**Worked example: transverse speed of sound, volume per atom, minimum direct gap and Poisson's ratio of crystals that contain zinc**

The table below lists the transverse speed of sound, volume per atom, minimum direct gap and Poisson's ratio of 15 crystals that contain zinc, all calculated with LDA in VASP.

```
crystal	transverse speed of sound (km/s)	volume per atom (Å³)	minimum direct gap (eV)	Poisson's ratio
Mg3ZnO4 (Pm-3m)	5.126	9.13	3.7	0.2300
Mg3ZnO4 (R-3m)	4.953	9.12	3.6	0.2445
Sc2ZnO4 (spinel)	4.190	11.44	3.0	0.3035
ZnS (zinc blende)	2.938	18.68	2.1	0.3110
LiZnP (half-Heusler)	3.900	14.72	1.8	0.1932
CaZnO2 (P3m1)	2.342	13.94	1.7	0.4039
Zn2SeS (R3m)	2.604	20.15	1.5	0.3112
MgZnTe2 (R3m)	1.883	29.71	1.3	0.3336
ZnSe (wurtzite)	2.336	21.73	1.3	0.3149
ZnSe (zinc blende)	2.388	21.72	1.3	0.3094
LiZnN (half-Heusler)	4.420	9.19	1.0	0.2080
LiZnAs (half-Heusler)	3.085	16.35	0.8	0.2108
ZnO (P4_2/mnm)	2.472	11.97	0.8	0.3905
ZnCd3Te4 (P-43m)	1.702	31.52	0.8	0.3395
Zn3TeS2 (P3m1)	2.514	21.32	0.2	0.3048
```

The Poisson's ratio and the transverse speed of sound broadly move in opposite directions: the crystals with a higher Poisson's ratio are, for the most part, those with a lower transverse speed of sound. Compare Mg3ZnO4 (Pm-3m) with LiZnP. The Poisson's ratio of Mg3ZnO4 (Pm-3m) is higher (0.2300 against 0.1932), while its transverse speed of sound is higher (5.126 km/s against 3.900 km/s). Compare Sc2ZnO4 and ZnSe (zinc blende). Their Poisson's ratios are nearly equal (0.3035 and 0.3094), whereas the transverse speed of sound is 4.190 km/s for the one and 2.388 km/s for the other. Going down the group, the Poisson's ratio does not change monotonically: LiZnN 0.2080, LiZnP 0.1932, LiZnAs 0.2108. At one end of the range of Poisson's ratios stands CaZnO2, with 0.4039. At the other end is LiZnP, with 0.1932.